**Calculated mean nearest-neighbour distance, density and formation energy for crystals that contain aluminium**

What you see in the table are the mean nearest-neighbour distance, density and formation energy of 7 crystals that contain aluminium, calculated with PBE using VASP 6.6.1. The column with the mean atomic mass needs no calculation at all. You can read it off the formula.

```
crystal             mean nearest-neighbour distance (Å)  density (g/cm³)  mean atomic mass (u)  formation energy (eV/atom)
AlAu (R-3m)                                      2.7093             10.7                111.98                      -0.305
Al4Ni3Ag (R-3m)                                  2.5869              6.0                 48.98                      -0.270
AlIn2BN4 (I-42m)                                 1.8105              5.8                 40.43                      -0.282
YSc2AlGa2N6 (Pmm2)                               2.1428              5.3                 35.77                      -0.994
AlGa5In2As6N2 (Cm)                               2.2450              5.2                 67.67                      -0.243
AlGa3In3Sb7 (R3m)                                2.7308              5.2                102.35                      -0.125
Cs2AlAgI6 (P4/mmm)                               3.0838              4.6                116.21                      -0.986
```

- The mean nearest-neighbour distance spans from 1.8105 Å for AlIn2BN4 up to 3.0838 Å for Cs2AlAgI6.
- The mean atomic mass and the mean nearest-neighbour distance mostly go up together here. Where the mean atomic mass is higher, the mean nearest-neighbour distance is usually larger too.
- AlAu and AlGa3In3Sb7 go against the trend. AlAu has the higher mean atomic mass of the two (111.98 u versus 102.35 u), but its mean nearest-neighbour distance of 2.7093 Å is smaller than the 2.7308 Å we get for AlGa3In3Sb7.